# Calculated volume per atom and formation energy of crystals of space group R-3m

In VASP, with PBE, the volume per atom and formation energy were calculated for 10 crystals of space group R-3m, and the table reports the results.

| crystal | volume per atom (Å³) | formation energy (eV/atom) |
|---|---|---|
| Si5CN8 | 8.12 | −0.35 |
| YAlN2 | 11.57 | −1.24 |
| Hf6AlC7 | 12.21 | −0.76 |
| Er2V17B3 | 14.53 | 0.03 |
| Li2ScNbRh4 | 14.64 | −0.54 |
| Dy2V2Mn3Al12 | 15.97 | −0.35 |
| Au3Pd3Sn2 | 18.12 | −0.25 |
| GaPd3BiS2 | 19.50 | −0.33 |
| Cs4NbGaBr12 | 39.26 | −1.40 |
| Cs4CdHgTe2 | 47.62 | −0.71 |

Between the volume per atom and the formation energy, no clear relation can be seen in these results. At 0.03 eV/atom, the formation energy of Er2V17B3 is the highest in the set. That of Cs4NbGaBr12, −1.40 eV/atom, is the lowest.